# Crystals that contain yttrium: Young's modulus and formation energy

So far, 6 crystals that contain yttrium have been calculated with SevenNet-l3i5 in SevenNet, and their Young's modulus and formation energy are listed in the table.

```json
[
  {"crystal": "YAl2GaN4 (P2/m)", "Young's modulus (GPa)": 260.79, "formation energy (eV/atom)": -0.9161},
  {"crystal": "YSc6AlN8 (Pm)", "Young's modulus (GPa)": 212.06, "formation energy (eV/atom)": -1.7537},
  {"crystal": "YSc2N3 (P2_1/m)", "Young's modulus (GPa)": 295.78, "formation energy (eV/atom)": -1.8345},
  {"crystal": "YBiSeO2 (Cmcm)", "Young's modulus (GPa)": 56.54, "formation energy (eV/atom)": -1.9990},
  {"crystal": "LuYBi2O6 (P3m1)", "Young's modulus (GPa)": 91.19, "formation energy (eV/atom)": -2.3177},
  {"crystal": "La2YScO6 (Pm)", "Young's modulus (GPa)": 59.59, "formation energy (eV/atom)": -3.4306}
]
```

Ranked by formation energy, YAl2GaN4 stands at the top with -0.9161 eV/atom and La2YScO6 at the bottom with -3.4306 eV/atom. As a rule, a higher Young's modulus goes along with a higher formation energy in this table. The trend does not hold for YSc2N3 and YAl2GaN4. Although YSc2N3 has the higher Young's modulus (295.78 GPa against 260.79 GPa), its formation energy is lower: -1.8345 eV/atom against -0.9161 eV/atom. For the rest of the table the mean formation energy is -1.5014 eV/atom, whereas the 3 crystals that contain oxygen average -2.5824 eV/atom.